**Computed mean nearest-neighbour distance, minimum direct gap, ionisation energy and electron affinity of films that contain indium**

For 10 films that contain indium, the table reports mean nearest-neighbour distance, minimum direct gap, ionisation energy and electron affinity. All entries come from PBEsol calculations run in the unnamed code.

| crystal | crystal structure | film | mean nearest-neighbour distance (Å) | minimum direct gap (eV) | ionisation energy (eV) | electron affinity (eV) |
|---|---|---|---|---|---|---|
| AlInCO(11-20) | P3m1 | 6.9 Å | 1.92 | 0.36 | 4.933 | 4.8 |
| In5As3N2(11-20) | R3m | 5.9 Å | 2.32 | 0.54 | 4.884 | 4.5 |
| GaInAs2(11-20) | R3m | 6.2 Å | 2.49 | 0.64 | 4.980 | 4.7 |
| Al2Ga3InSb6(010) | Cm | 13.1 Å | 2.66 | 0.74 | 4.616 | 4.1 |
| GaInTe5(100) | I-4 | 15.9 Å | 2.70 | 0.96 | 5.379 | 4.5 |
| AlGa4InAs2P4(010) | Cm | 17.8 Å | 2.38 | 1.14 | 5.181 | 4.4 |
| Ga2In3As3P2(11-20) | R3m | 8.2 Å | 2.46 | 1.16 | 5.074 | 4.0 |
| InCdAgSe3(010) | Cm | 4.3 Å | 2.54 | 1.37 | 5.405 | 4.0 |
| GaInP2(11-20) | P3m1 | 10.0 Å | 2.39 | 1.52 | 5.310 | 4.0 |
| Al3InAs4(010) | Cm | 4.1 Å | 2.43 | 1.99 | 5.659 | 3.7 |

In general, a larger minimum direct gap goes with a smaller electron affinity in this table. For GaInAs2(11-20) (minimum direct gap 0.64 eV, electron affinity 4.7 eV) and In5As3N2(11-20) (minimum direct gap 0.54 eV, electron affinity 4.5 eV), the tendency fails: the larger minimum direct gap belongs to GaInAs2(11-20), yet its electron affinity is larger. Al3InAs4(010) has the largest minimum direct gap in the table, at 1.99 eV, and AlInCO(11-20) the smallest, at 0.36 eV.